**Computed Young's modulus, bulk modulus and density across crystals of space group Pm**

So far, 15 crystals of space group Pm have been calculated with PET-MAD-S 1.6 in UPET 0.3.1, and their Young's modulus, bulk modulus and density are listed in the table.

| crystal | Young's modulus (GPa) | bulk modulus (GPa) | density (g/cm³) |
|---|---|---|---|
| CuAg5Ge2 | 48.1 | 93.62 | 9.360 |
| NbWSi3Ge | 359.2 | 171.96 | 8.392 |
| BaCa7Pb16 | 24.7 | 34.08 | 8.156 |
| AlGaIn6N8 | 172.3 | 148.46 | 6.523 |
| Al6Cu3Pt | 184.1 | 120.51 | 6.075 |
| Zr2TiPdSi4 | 138.5 | 105.24 | 5.636 |
| HfSi2Ge2SnN8 | 105.7 | 178.21 | 5.556 |
| Zn8Te5Se2S | 66.1 | 52.10 | 5.424 |
| AlGaIn8As10 | 69.3 | 57.20 | 5.369 |
| AlGa2InSb2As2 | 77.0 | 54.49 | 5.144 |
| Al2In2As3P | 87.0 | 63.20 | 4.514 |
| Al2Ga3InAs4P2 | 99.4 | 66.88 | 4.473 |
| Al3Ga3Sb2As2P2 | 94.5 | 64.25 | 4.317 |
| Al6GaInN8 | 282.4 | 190.22 | 4.273 |
| Al6Sb3As2P | 83.9 | 59.54 | 3.821 |

At 359.2 GPa, the Young's modulus of NbWSi3Ge is the highest in the set, while BaCa7Pb16 comes lowest with 24.7 GPa. With some exceptions, the crystals whose Young's modulus is higher also show a higher bulk modulus.

For Al6Sb3As2P and CuAg5Ge2, things go the other way: Al6Sb3As2P leads in Young's modulus with 83.9 GPa against 48.1 GPa, but its bulk modulus is lower, at 59.54 GPa compared with 93.62 GPa. The 3 crystals that contain silicon have a mean Young's modulus of 201.1 GPa, and the others one of 107.4 GPa.